**Table of bulk modulus, elastic constant C11 and shear modulus for crystals that contain oxygen**

The following table gives calculated bulk modulus, elastic constant C11 and shear modulus for 10 crystals that contain oxygen. The calculations used PET-MAD-S 1.6 as implemented in UPET 0.3.1.

\begin{tabular}{lrrr}
\hline
crystal & bulk modulus (GPa) & C11 (GPa) & shear modulus (GPa) \\
\hline
AlGaSeO6 (P-42\_1m) & 219.97 & 312 & 134.9 \\
GaAgO2 (R-3m) & 150.26 & 247 & 46.7 \\
Sr2VGaO6 (P4/mmm) & 171.33 & 316 & 108.4 \\
NaScW2O8 (I-4) & 98.23 & 179 & 29.4 \\
K2ZrWO6 (P4/mmm) & 159.26 & 391 & 101.7 \\
NaLiVBiO6 (R3) & 53.37 & 191 & 35.3 \\
Li8GeO6 (P6\_3cm) & 81.45 & 153 & 56.4 \\
In2CdO4 (spinel) & 144.65 & 180 & 43.4 \\
Nb2PbO6 (P-31m) & 100.46 & 231 & 41.5 \\
Ba2YTaO6 (Fm-3m) & 139.62 & 288 & 82.8 \\
\hline
\end{tabular}

Of all entries, the highest elastic constant C11 belongs to K2ZrWO6 (391 GPa) and the lowest elastic constant C11 to Li8GeO6 (153 GPa). In most pairs of crystals, the one whose elastic constant C11 is higher also has the higher bulk modulus. One departure from the trend concerns K2ZrWO6 and AlGaSeO6. The elastic constant C11 is 391 GPa for K2ZrWO6 and 312 GPa for AlGaSeO6, while the bulk modulus is 159.26 GPa and 219.97 GPa respectively, so the bulk modulus of K2ZrWO6 is lower. The tendency is also broken by NaLiVBiO6 and NaScW2O8, since the higher elastic constant C11 belongs to NaLiVBiO6 (191 GPa, against 179 GPa for NaScW2O8) while NaLiVBiO6 has the lower bulk modulus (53.37 GPa, against 98.23 GPa).